Here we look at 9 crystals with the fcc structure. Their lattice parameter a, density and elastic constant C11, as listed below, are results of calculations with vdW-DF-cx, performed in VASP 6.6.1.

```
crystal  a (Å)  density (g/cm³)  C11 (GPa)
Co       3.468             9.38     319.34
Ni       3.471             9.32     303.84
Cu       3.582             9.18     194.70
Rh       3.784            12.61     462.98
Ir       3.845            22.45     630.85
Pd       3.881            12.09     241.07
Pt       3.930            21.35     348.94
Al       4.029             2.74     119.06
In       4.701             7.34      42.39
```

Broadly speaking, the density increases with the elastic constant C11 in this set, so that a higher elastic constant C11 generally means a higher density. The trend does not hold for Co and Pd. Although the elastic constant C11 of Co is higher (319.34 GPa compared with 241.07 GPa), its density of 9.38 g/cm³ is lower than the 12.09 g/cm³ of Pd. Of the crystals in the table, Ir has the highest elastic constant C11, 630.85 GPa, and In has the lowest, 42.39 GPa.